For 8 sheets that contain selenium I ran rev-vdW-DF2 calculations in CP2K 2026.2. The table shows the resulting band gap, electron affinity and layer spacing.

```
crystal,form,band gap (eV),electron affinity (eV),layer spacing (Å)
MoSe2,2 layers,1.20,3.95,6.5576
CdPSe3,2 layers,1.12,4.79,6.7082
GeSe,4 layers,0.89,3.79,5.5782
InSe,"parallel, Se over In",0.87,4.99,8.4163
PtSnSe2S2,2 layers,0.81,5.17,5.5055
Bi2TeSe2,3 layers,0.54,5.36,9.7881
PbBi2Se4,2 layers,0.50,5.39,13.3142
GeSn2Se6,2 layers,0.31,5.82,6.0691
```

GeSn2Se6 has the largest electron affinity in the table at 5.82 eV, and GeSe has the smallest electron affinity at 3.79 eV. The band gap and the electron affinity run against each other fairly well: a larger band gap mostly means a smaller electron affinity, with some exceptions. One case that doesn't fit is MoSe2 compared with GeSe. The band gap of MoSe2 is 1.20 eV and that of GeSe is 0.89 eV, but the electron affinity of MoSe2 (3.95 eV) is larger than the 3.79 eV of GeSe.